## Formation energy, maximum atomic spin moment and volume per atom of crystals that contain tin

This table holds calculated formation energy, maximum atomic spin moment and volume per atom for 8 crystals that contain tin. The method was PBE+U, and the program was VASP.

| crystal | structure | formation energy (eV/atom) | max. spin moment of an atom (μB) | volume per atom (Å³) |
|---|---|---|---|---|
| NiSnOF5 | C2/m | -2.17 | 1.89 | 13.12 |
| Sr3VSn2O9 | C2/c | -2.71 | 1.00 | 13.20 |
| La3NiSnO8 | Cmcm | -2.85 | 1.50 | 15.16 |
| Fe2SnBi3O8 | Ama2 | -1.60 | 4.30 | 16.73 |
| Gd3Rh9Si2Sn3 | P-62m | -0.83 | 6.91 | 17.46 |
| EuRh2Sn4 | Cmcm | -0.55 | 6.73 | 22.88 |
| EuAg2Sn3Sb | Pnma | -0.22 | 6.75 | 26.32 |
| Eu3Ga3Sn4 | I-43d | -0.47 | 6.74 | 27.26 |

- Maximum atomic spin moment and formation energy tend to rise together in this table.
- Gd3Rh9Si2Sn3 and Eu3Ga3Sn4 go against this tendency. The maximum atomic spin moment of Gd3Rh9Si2Sn3 is 6.91 μB and that of Eu3Ga3Sn4 is 6.74 μB, but the formation energy of Gd3Rh9Si2Sn3, -0.83 eV/atom, is lower than that of Eu3Ga3Sn4, -0.47 eV/atom.
- Split by whether they contain oxygen, the crystals give mean maximum atomic spin moments of 2.17 μB for the 4 that do and 6.78 μB for the others.
- The largest maximum atomic spin moment is that of Gd3Rh9Si2Sn3, at 6.91 μB, and the smallest is that of Sr3VSn2O9, at 1.00 μB.